I calculated the distance to the site's neighbours and maximum gap near the Fermi level of 10 scandium-doped crystals with PBEsol, using VASP 6.6.1, and put the results in the table below.

```
crystal      crystal structure                      defect  mean distance to neighbours (Å)  max. gap near the Fermi level (eV)
GaN                   wurtzite  Sc-doped, cell of 36 atoms                           2.0567                               2.061
LuNiSb            half-Heusler  Sc-doped, cell of 24 atoms                           2.6298                               0.204
SrHf2PbO6                I-42m  Sc-doped, cell of 40 atoms                           2.0914                               3.361
TaNb3Al4O16               Immm  Sc-doped, cell of 24 atoms                           2.0877                               1.759
AlN                   wurtzite  Sc-doped, cell of 36 atoms                           2.0459                               4.037
LuYO3                     P3m1  Sc-doped, cell of 30 atoms                           2.0465                               4.164
Mg2OsH6                  Fm-3m  Sc-doped, cell of 36 atoms                           2.2997                               2.975
BaZrO3        cubic perovskite  Sc-doped, cell of 40 atoms                           2.1044                               3.259
Cs2NaYF6                 Fm-3m  Sc-doped, cell of 40 atoms                           2.0325                               7.118
Y2TaNbO8                    C2  Sc-doped, cell of 24 atoms                           2.2602                               3.495
```

I see a tendency for a larger distance to the site's neighbours to come with a smaller maximum gap near the Fermi level, with a few entries that don't follow it. I'd point to Sc-doped Y2TaNbO8 and Sc-doped GaN as one exception. The distance to the site's neighbours is 2.2602 Å for Sc-doped Y2TaNbO8 and 2.0567 Å for Sc-doped GaN, while the maximum gap near the Fermi level is 3.495 eV for Sc-doped Y2TaNbO8 and 2.061 eV for Sc-doped GaN, so the maximum gap near the Fermi level of Sc-doped Y2TaNbO8 is larger despite its larger distance to the site's neighbours. A further case is Sc-doped Mg2OsH6 against Sc-doped TaNb3Al4O16. Although Sc-doped Mg2OsH6 has the larger distance to the site's neighbours (2.2997 Å vs. 2.0877 Å), the maximum gap near the Fermi level of Sc-doped Mg2OsH6 is larger than that of Sc-doped TaNb3Al4O16, 2.975 eV vs. 1.759 eV. Sc-doped AlN and Sc-doped Cs2NaYF6 are a good example that a similar distance to the site's neighbours doesn't mean a similar maximum gap near the Fermi level. The distance to the site's neighbours values are 2.0459 Å and 2.0325 Å, the maximum gap near the Fermi level values 4.037 eV and 7.118 eV.